Below are 11 manganese vacancies. For each one the defect formation energy and maximum shift of a host atom were calculated with PBE, using VASP.

| crystal | crystal structure | defect | defect formation energy (eV) | max. shift of a host atom (Å) |
|---|---|---|---|---|
| MnCuAs | P4/nmm | Mn vacancy, cell of 23 atoms | -0.1 | 0.20 |
| MnAlAu2 | Heusler | Mn vacancy, cell of 31 atoms | 0.2 | 0.12 |
| MnZn3 | P4/mmm | Mn vacancy, cell of 31 atoms | 0.5 | 0.06 |
| MnZn | CsCl type | Mn vacancy, cell of 31 atoms | 0.5 | 0.17 |
| Mn4Se7S | R3 | Mn vacancy (next to 6 Se), cell of 23 atoms | 1.0 | 0.06 |
| MnInNi2 | Heusler | Mn vacancy, cell of 31 atoms | 1.4 | 0.05 |
| Mg3MnTe4 | P-4m2 | Mn vacancy, cell of 31 atoms | 1.7 | 0.10 |
| MnPt3 | Cu3Au type | Mn vacancy, cell of 31 atoms | 2.2 | 0.03 |
| CaMn2O4 | C2/c | Mn vacancy (site 1 of 2), cell of 27 atoms | 2.9 | 1.31 |
| MnGa2O4 | spinel | Mn vacancy, cell of 27 atoms | 3.6 | 0.24 |
| MnHgO3 | cubic perovskite | Mn vacancy, cell of 39 atoms | 7.0 | 0.18 |

The maximum shift of a host atom and the defect formation energy show no clear relation in this table. 3 crystals in the table contain oxygen. Their mean defect formation energy is 4.5 eV. The other crystals have a mean defect formation energy of 0.9 eV. Of all the crystals, the Mn vacancy in MnHgO3 has the highest defect formation energy. It is 7.0 eV. At the other end stands the Mn vacancy in MnCuAs, with -0.1 eV.

The defects are neutral. Their energies are for atoms exchanged with the pure elements.